# Computed lattice parameter b and volume per atom for crystals of space group C222

The lattice parameter b and volume per atom shown here for 18 crystals of space group C222 were not measured but calculated, with rigid-ion Morse as implemented in LAMMPS. The mean atomic mass given in the table was not a result of the calculations but followed directly from the chemical formula.

| crystal | b (Å) | volume per atom (Å³) | mean atomic mass (u) |
|---|---|---|---|
| Si2GeO6 | 9.149 | 14.889 | 25 |
| Si4GeSnO12 | 9.411 | 15.796 | 28 |
| ZrSi4GeO12 | 9.481 | 16.208 | 26 |
| Ge3SnO8 | 9.530 | 10.937 | 39 |
| Ti2GeO6 | 9.552 | 18.474 | 29 |
| Ti3SiO8 | 9.604 | 10.806 | 25 |
| TiGe2O6 | 9.631 | 17.776 | 32 |
| ZrGe3O8 | 9.684 | 11.238 | 36 |
| GeSn3O8 | 9.852 | 12.423 | 46 |
| TiSn3O8 | 9.953 | 12.763 | 44 |
| Zr2TiSnO8 | 9.973 | 13.330 | 40 |
| Zr2GeO6 | 10.039 | 23.800 | 39 |
| Zr3TiO8 | 10.052 | 13.554 | 37 |
| ZrSi2O6 | 10.200 | 17.738 | 27 |
| Ti2SnO6 | 10.239 | 20.707 | 34 |
| ZrTi2O6 | 10.577 | 21.784 | 31 |
| MgZn5O6 | 13.631 | 11.731 | 37 |
| MgZn2O3 | 13.663 | 11.807 | 34 |

The largest volume per atom in the table was found for Zr2GeO6 (23.800 Å³), the smallest for Ti3SiO8 (10.806 Å³). The values in the table gave no indication that the mean atomic mass depended on the volume per atom in a systematic way. The volume per atom was almost equal for Ge3SnO8 (10.937 Å³) and Ti3SiO8 (10.806 Å³), whereas the mean atomic mass was 39 u for the former and 25 u for the latter.